The table lists the density, mean nearest-neighbour distance and band gap of 12 crystals of space group R3m that contain oxygen, calculated with LDA in VASP. A note on the mass column. No calculation is needed for it. It comes from the chemical formula alone. A known pattern: band gaps from LDA are mostly smaller than measured. Volumes from LDA are mostly slightly too small. As a result, the densities are slightly too high.

```
crystal	mean atomic mass (u)	density (g/cm³)	mean nearest-neighbour distance (Å)	band gap (eV)
TiSi3O8	21.68	1.948	1.622	4.30
HfSi3O8	32.56	2.773	1.632	4.41
ZrSi3O8	25.29	2.136	1.634	4.40
Ga3PO7	32.01	4.914	1.705	3.64
ScZnGaO4	34.87	5.289	1.945	2.49
InGaZnO4	44.85	6.549	1.965	1.29
NiPdSeO	65.02	8.039	2.054	0.00
CaPt3PbO8	73.89	9.110	2.061	0.29
BaTiO3	46.64	6.223	2.067	2.05
BaSrTi2O6	41.67	5.778	2.079	1.87
KNbO3	36.00	4.685	2.094	1.81
GaAgSO	56.41	6.856	2.282	0.00
```

Now compare mean atomic mass and density. Crystals with a higher mean atomic mass mostly have a higher density as well. This is a tendency, not a strict rule. The trend does not hold for every pair. Compare HfSi3O8 with Ga3PO7. The mean atomic mass of HfSi3O8 is 32.56 u, that of Ga3PO7 is 32.01 u. But the density of HfSi3O8 is lower, at 2.773 g/cm³ against 4.914 g/cm³. The atoms of HfSi3O8 are heavier than those of Ga3PO7. Still, HfSi3O8 has the lower density. This is fully explained by volume. The volume per atom is 19.5 Å³ for HfSi3O8 and 10.8 Å³ for Ga3PO7. In this set, CaPt3PbO8 has the highest density: 9.110 g/cm³. TiSi3O8 lies at the other end, with 1.948 g/cm³. The values TiSi3O8 1.948 g/cm³, ZrSi3O8 2.136 g/cm³, HfSi3O8 2.773 g/cm³ form a clean series. Only one element changes, from group member to group member. The density goes up at every step. Split the table in two. The 3 crystals that contain silicon have a mean density of 2.286 g/cm³. The others have a mean of 6.383 g/cm³.